This table summarises the surface energy and mean nearest-neighbour distance of 8 films that contain germanium. The values are not measured but were calculated with MACE-MPA-0 in MACE.

| crystal | crystal structure | film | surface energy (J/m²) | mean nearest-neighbour distance (Å) |
|---|---|---|---|---|
| MgGeO3(10-11) | R-3 | 8.2 Å | 1.53 | 1.849 |
| ZnGeN2(010) | P2_1/c | 12.7 Å | 1.28 | 1.890 |
| GeSnO4(100) | Cmmm | 6.5 Å | 0.81 | 1.910 |
| Y2HfGeO7(010) | Cm | 4.6 Å | 1.33 | 1.924 |
| CoPtSiGe(010) | Pmc2_1 | 12.1 Å | 1.61 | 2.309 |
| CoAuGe2(100) | Pmn2_1 | 3.6 Å | 0.72 | 2.349 |
| TiNbGe4(110) | F222 | 8.6 Å | 1.83 | 2.624 |
| LaAlGe(110) | I4_1md | 6.2 Å | 0.88 | 2.711 |

No clear relation between the mean nearest-neighbour distance and the surface energy is evident in this table. Within this set, the highest surface energy belongs to TiNbGe4(110) (1.83 J/m²), while the lowest surface energy is found for CoAuGe2(100) (0.72 J/m²).